Table of calculated band gap, mean nearest-neighbour distance and density for crystals that contain oxygen

The table below lists the band gap, mean nearest-neighbour distance and density of 19 crystals that contain oxygen, calculated with LDA in SIESTA. The mean atomic mass requires no calculation of the crystal, as it is fixed by the chemical formula.

| crystal | band gap (eV) | mean nearest-neighbour distance (Å) | mean atomic mass (u) | density (g/cm³) |
|---|---|---|---|---|
| HfSi2GeO8 (P3m1) | 4.0 | 1.6537 | 36.27 | 2.92 |
| ZrHfO4 (I-4m2) | 4.0 | 2.0431 | 55.62 | 6.73 |
| Sr2WMoO8 (I-4) | 3.7 | 1.9078 | 48.59 | 5.81 |
| BeAlGaO4 (P2_1/m) | 3.6 | 1.7032 | 24.24 | 3.83 |
| Zr2HfTiO8 (P-1) | 2.5 | 1.9950 | 44.73 | 6.32 |
| TiSnPb2O6 (I4mm) | 2.5 | 2.0749 | 67.70 | 8.85 |
| AlGa6InO12 (P1) | 2.2 | 1.8553 | 37.61 | 5.92 |
| ZrSnO3 (cubic perovskite) | 1.7 | 2.2222 | 51.59 | 6.19 |
| WO2 (P2_1/c) | 0.0 | 2.0162 | 71.95 | 12.32 |
| WSiGe2O8 (Cmm2) | 0.0 | 1.8467 | 40.43 | 6.97 |
| VCu4O4 (I-4) | 0.0 | 1.8589 | 41.01 | 6.42 |
| NbVO4 (Cmmm) | 0.0 | 1.9470 | 34.64 | 5.47 |
| TaWO4 (Pmmm) | 0.0 | 1.9754 | 71.46 | 10.74 |
| TaWO3 (Cm) | 0.0 | 2.0359 | 82.56 | 12.77 |
| ReMoO6 (P4/mmm) | 0.0 | 1.8627 | 47.27 | 5.94 |
| KZrTiSnO6 (Cm) | 0.0 | 1.9829 | 39.29 | 3.42 |
| Pd4SeO3 (I-42m) | 0.0 | 2.0769 | 69.08 | 8.22 |
| NbFePb2O6 (P4/mmm) | 0.0 | 2.0776 | 65.91 | 9.11 |
| Ga2SeO2 (I4/mmm) | 0.0 | 2.1966 | 50.08 | 6.36 |

No crystal in the table exceeds the mean nearest-neighbour distance of ZrSnO3, which is 2.2222 Å, and none falls below that of HfSi2GeO8, which is 1.6537 Å. As a rule, the crystals whose mean nearest-neighbour distance is larger are also those whose mean atomic mass is higher. The tendency is not without exceptions. Not every pair follows the trend, however. ZrSnO3 has a larger mean nearest-neighbour distance than WO2, with 2.2222 Å compared with 2.0162 Å, but its mean atomic mass of 51.59 u is lower than the 71.95 u of WO2.